The densities of states near the Fermi level of 13 crystals of two elements are listed below. They were computed with GPAW, using LDA. The crystal structures had been relaxed with PBE before these calculations. The mean atomic mass depends only on the formula, not on the calculations.

```
crystal	mean atomic mass (u)	DOS within 0.2 eV of the Fermi level (states/eV per atom)
RhSi (P2_1/c)	65.5	0.10
MgZn2 (C2/c)	51.7	0.26
AgAu5 (C2/m)	182.1	0.27
TlBi (zinc blende)	206.7	0.28
Al2Cu (I4/mcm)	39.2	0.35
TiSi2 (Fddd)	34.7	0.38
AlSi3 (P-6m2)	27.8	0.38
ZrSn2 (Fddd)	109.5	0.39
TiAs (P6_3/mmc)	61.4	0.47
YAl2 (cubic Laves)	47.6	0.60
CrTe (NiAs type)	89.8	0.65
ZrIn8 (I4/mmm)	112.2	0.73
Fe2O3 (R-3c)	31.9	0.87
```

The data give no clear trend between the density of states near the Fermi level and the mean atomic mass. Of all crystals in the table, Fe2O3 has the highest density of states near the Fermi level, at 0.87 states/eV per atom. The lowest density of states near the Fermi level belongs to RhSi, at 0.10 states/eV per atom. If only the 3 crystals that contain silicon are counted, the mean density of states near the Fermi level is 0.29 states/eV per atom. The other crystals give a mean of 0.49 states/eV per atom.